## Crystals of space group P6_3/mcm that contain silicon: formation energy and lattice parameter a

The formation energy and lattice parameter a below were calculated for 6 crystals of space group P6_3/mcm that contain silicon with PBE+U, using VASP 6.6.1. Mean atomic mass is fixed by the formula and is not a result of the calculations.

\begin{tabular}{lrrr}
\hline
crystal & formation energy (eV/atom) & mean atomic mass (u) & a (Å) \\
\hline
Gd2Lu3Si3 & -0.64 & 115 & 8.36 \\
Eu2Lu3Si3 & -0.44 & 114 & 8.57 \\
Gd2Er3Si3C & -0.59 & 101 & 8.46 \\
Gd5Si3C & -0.53 & 98 & 8.61 \\
Eu2Tb3Si3B & -0.34 & 97 & 8.83 \\
GdSiNO2 & -1.80 & 46 & 7.18 \\
\hline
\end{tabular}

Of all entries, Eu2Tb3Si3B has the largest lattice parameter a (8.83 Å) and GdSiNO2 the smallest lattice parameter a (7.18 Å). A higher formation energy tends to go with a larger lattice parameter a. One exception is Eu2Lu3Si3 compared with Gd5Si3C: a higher formation energy (-0.44 eV/atom against -0.53 eV/atom), but a smaller lattice parameter a (8.57 Å against 8.61 Å).